For 15 crystals of space group P3m1, the longitudinal speed of sound, minimum optical phonon frequency and elastic constant C12 were computed with PBE using the unnamed plane-wave code, and the results are given in the table.

```
crystal     longitudinal speed of sound (km/s)  min. optical phonon at Γ (cm⁻¹)  C12 (GPa)
Mg6TeSe4S                                4.521                               29      35.43
CaTiSO2                                  6.930                              163     102.96
WMoN2                                    5.921                               95     191.54
Al3As2P                                  6.323                               68      44.27
Hg3TeS2                                  2.865                               18      31.93
Mg3TeS2                                  4.941                               47      33.03
Si5Sn                                    6.620                               67      43.06
CdSn2Te2Se                               3.176                               32      32.10
MgZnO2                                   6.615                              129      99.90
Be3Cd3Se5S                               4.207                               23      37.03
Zn3TeS2                                  4.505                               46      36.17
Mg3Cd3Se5S                               3.994                               25      38.06
LaY                                      3.296                               39      22.76
Sc3Ga5N8                                 7.065                               46     103.55
In2CO                                    4.743                               76      94.29
```

Values of the longitudinal speed of sound extend from 7.065 km/s in the case of Sc3Ga5N8 to 2.865 km/s in the case of Hg3TeS2. A higher elastic constant C12 tends to go with a higher longitudinal speed of sound, although the relation is not strict. The tendency does not hold for Mg3Cd3Se5S and Mg3TeS2: Mg3Cd3Se5S has the higher elastic constant C12 of the two, 38.06 GPa against 33.03 GPa, but its longitudinal speed of sound, 3.994 km/s, is lower than that of Mg3TeS2, 4.941 km/s. Averaged over the 5 crystals that contain tellurium, the longitudinal speed of sound is 4.002 km/s. The remaining crystals give a mean of 5.571 km/s. Such calculations leave open whether all the crystals listed can be made, and some exist only as theoretical structures.